Sheets that contain hafnium: calculated band gap, electron affinity and ionisation energy

We calculated the band gap, electron affinity and ionisation energy of 7 sheets that contain hafnium using PBE as implemented in GPAW 26.7.0, and the results are collected in the following table. Prior to these calculations, all structures were relaxed with PBEsol.

| crystal | band gap (eV) | electron affinity (eV) | ionisation energy (eV) |
|---|---|---|---|
| HfTeS | 0.2 | 4.84 | 5.1 |
| ZrHfSn2S8 | 0.2 | 6.26 | 6.5 |
| HfSn3Se8 | 0.3 | 5.65 | 6.0 |
| HfPtSe2S2 | 0.5 | 4.95 | 5.4 |
| HfSe2 | 0.5 | 4.94 | 5.4 |
| Hf3Se2S4 | 0.8 | 5.03 | 5.8 |
| ZrHfP2I2 | 1.2 | 4.34 | 5.5 |

A higher ionisation energy is mostly found in crystals whose electron affinity is also larger. This trend does not hold for every pair, however. Of HfPtSe2S2 and ZrHfP2I2, HfPtSe2S2 has the larger electron affinity (4.95 eV against 4.34 eV), yet its ionisation energy (5.4 eV) is lower than that of ZrHfP2I2 (5.5 eV). Of all entries, ZrHfSn2S8 shows the highest ionisation energy, 6.5 eV, and HfTeS the lowest, 5.1 eV.